The table below lists the band gap and effective electron mass of 8 crystals of three elements, calculated with PBEsol in FLEUR. Structural relaxation had been carried out beforehand using PBE. The mean atomic mass listed in the table follows from the composition and requires no calculation.

| crystal | structure | band gap (eV) | mean atomic mass (u) | electron mass (mₑ) |
|---|---|---|---|---|
| Al3InN4 | Pm | 1.963 | 31 | 0.24 |
| AlInO3 | R3c | 2.205 | 38 | 0.27 |
| Sc2InN3 | Immm | 1.083 | 41 | 0.41 |
| ScInO3 | R-3c | 1.820 | 42 | 0.33 |
| NaInO2 | R-3m | 1.819 | 42 | 0.26 |
| NaNbS2 | P6_3/mmc | 0.566 | 45 | 0.57 |
| Na2PtO2 | Immm | 1.344 | 55 | 0.86 |
| LuTlO2 | R-3m | 1.045 | 103 | 0.61 |

In general, a larger effective electron mass is accompanied by a higher mean atomic mass. Not all crystals follow this pattern. The effective electron mass is larger for Sc2InN3 (0.41 mₑ) than for NaInO2 (0.26 mₑ), whereas the mean atomic mass of Sc2InN3 (41 u) is lower than that of NaInO2 (42 u). Among the crystals considered, Na2PtO2 has the largest effective electron mass (0.86 mₑ) and Al3InN4 the smallest (0.24 mₑ). As is common for PBEsol, the calculated band gaps are expected to fall below the measured values.